# Computed maximum shift of a host atom and outward shift of the neighbours of silicon vacancies

This table covers 13 silicon vacancies. For each crystal it gives maximum shift of a host atom and outward shift of the neighbours, as calculated with GFN1-xTB in tblite.

```
crystal    crystal structure                                                                                          defect  max. shift of a host atom (Å)  mean outward shift of neighbours (Å)
SiGe                     R3m  Si vacancy (next to 1 Ge and 3 Si), +2.4% biaxial strain in the (0001) plane, cell of 31 atoms                            2.2                                -0.599
Si4Ge5Sn                  Cm                                                      Si vacancy (site 2 of 4), cell of 29 atoms                            2.1                                -0.569
Si3Ge5Sn2                R3m                                                      Si vacancy (site 1 of 3), cell of 29 atoms                            2.0                                -0.549
Si7Ge3                    Cm                                                      Si vacancy (site 1 of 7), cell of 29 atoms                            1.2                                -0.466
Si3Ge3Sn2                 Cm                                                      Si vacancy (site 1 of 3), cell of 31 atoms                            0.8                                -0.545
Si5SnC6                   Cm                                                      Si vacancy (site 1 of 5), cell of 23 atoms                            0.7                                 0.454
SiGeSn                  P3m1                                                     Si vacancy (next to 4 Sn), cell of 23 atoms                            0.7                                -0.640
Si3Ge2                  Imm2                                                      Si vacancy (site 1 of 6), cell of 29 atoms                            0.5                                -0.418
Si3C                    P3m1            Si vacancy (site 5 of 6), −0.5% biaxial strain in the (0001) plane, cell of 31 atoms                            0.5                                -0.408
NbSi3C4                 P3m1                                                      Si vacancy (site 1 of 3), cell of 31 atoms                            0.3                                 0.271
Si3Ge4Sn                Pmm2                                                      Si vacancy (site 2 of 2), cell of 31 atoms                            0.3                                -0.160
Si3Ge7                   R3m                                                      Si vacancy (site 2 of 3), cell of 29 atoms                            0.2                                -0.136
CoSi2               fluorite                                                                    Si vacancy, cell of 23 atoms                            0.0                                -0.025
```

At 2.2 Å, the Si vacancy in SiGe has the largest maximum shift of a host atom in the table. At the other end stands the Si vacancy in CoSi2, with 0.0 Å. A larger maximum shift of a host atom mostly goes with a smaller outward shift of the neighbours. This is a tendency, not a strict rule. Compare the Si vacancy in Si5SnC6 with the Si vacancy in Si3Ge4Sn. The maximum shift of a host atom of the Si vacancy in Si5SnC6 is larger: 0.7 Å against 0.3 Å. The outward shift of the neighbours of the Si vacancy in Si5SnC6 is larger: 0.454 Å against -0.160 Å.